## Density of states near the Fermi level and maximum zone-centre phonon frequency without LO shift: values for crystals of two elements

Calculations with rSCAN in GPAW 26.7.0 supplied the density of states near the Fermi level and maximum zone-centre phonon frequency without LO shift shown below for 6 crystals of two elements.

\begin{tabular}{lrrr}
\hline
crystal & structure & DOS within 0.2 eV of the Fermi level (states/eV per atom) & max. phonon at Γ, no LO shift (cm⁻¹) \\
\hline
NbC & rock salt & 0.35 & 517 \\
TiC & rock salt & 0.13 & 515 \\
PtGe & zinc blende & 0.41 & 231 \\
AlAs & rock salt & 0.35 & 173 \\
InAs & rock salt & 0.54 & 113 \\
GaAs & rock salt & 0.53 & 110 \\
\hline
\end{tabular}

No crystal in the table exceeds the density of states near the Fermi level of InAs, which is 0.54 states/eV per atom, and none falls below that of TiC, which is 0.13 states/eV per atom. The maximum zone-centre phonon frequency without LO shift and the density of states near the Fermi level broadly move in opposite directions: where the former is higher, the latter is usually lower. One exception is NbC: its maximum zone-centre phonon frequency without LO shift of 517 cm⁻¹ is higher than the 515 cm⁻¹ of TiC, but its density of states near the Fermi level, 0.35 states/eV per atom, is higher than that of TiC, 0.13 states/eV per atom. Crystals that contain arsenic, 3 in number, show a mean density of states near the Fermi level of 0.47 states/eV per atom, compared with 0.30 states/eV per atom for the rest.